# Volume per atom and shear modulus of crystals that contain lead

The table lists volume per atom and shear modulus for 10 crystals that contain lead. All values were calculated with PBEsol in GPAW 26.7.0.

| crystal | volume per atom (Å³) | shear modulus (GPa) |
|---|---|---|
| CsPbI3 (cubic perovskite) | 48.53 | 7.57 |
| HgPb2TeS2 (P3m1) | 29.98 | 7.74 |
| Li3Pb (Fm-3m) | 18.24 | 18.05 |
| BaPbBi2 (P4/mmm) | 32.48 | 18.94 |
| Ba3PbO (Pm-3m) | 32.15 | 27.09 |
| Sr3PbF8 (Pm-3m) | 16.22 | 31.36 |
| SnPbSeS (R3m) | 25.85 | 32.33 |
| PbSnS2 (R-3m) | 24.56 | 33.80 |
| MgAl4PbO8 (F-43m) | 10.79 | 45.58 |
| NbCoPb (half-Heusler) | 17.78 | 67.87 |

Crystals with a larger volume per atom tend to have a lower shear modulus. Exceptions exist. Take BaPbBi2: its volume per atom, 32.48 Å³, is larger than that of HgPb2TeS2, 29.98 Å³. Yet its shear modulus, 18.94 GPa, is higher than that of HgPb2TeS2, 7.74 GPa. Ba3PbO and Li3Pb are another exception. Ba3PbO has the larger volume per atom, 32.15 Å³ against 18.24 Å³. Yet its shear modulus is higher, 27.09 GPa against 18.05 GPa.